For 6 crystals of four elements, the table gives the volume per atom, effective electron mass and band gap as calculated with LDA using VASP 6.6.1. Calculations with LDA usually give band gaps smaller than the measured ones. Calculations with LDA usually underestimate volumes slightly, so the densities come out slightly too high.

| crystal | structure | volume per atom (Å³) | electron mass (mₑ) | band gap (eV) |
|---|---|---|---|---|
| TaNbAg2O6 | R-3 | 11.6 | 0.440 | 1.270 |
| Sr2MgWO6 | I4/m | 11.9 | 1.113 | 3.025 |
| KLaHf2O6 | P4/mmm | 13.3 | 0.539 | 3.399 |
| BaSrZr2O6 | P4/mmm | 14.1 | 0.467 | 3.191 |
| KTlTeCl6 | P4/nmm | 25.9 | 0.425 | 2.129 |
| Cs2MgAsI | Ima2 | 39.8 | 0.209 | 1.045 |

The largest band gap is found for KLaHf2O6 and the smallest for Cs2MgAsI, with 3.399 eV and 1.045 eV. As a rule, the band gap is larger where the effective electron mass is larger, with some exceptions. TaNbAg2O6 runs against this: its effective electron mass is larger than that of KTlTeCl6 (0.440 mₑ against 0.425 mₑ), yet its band gap is smaller (1.270 eV against 2.129 eV).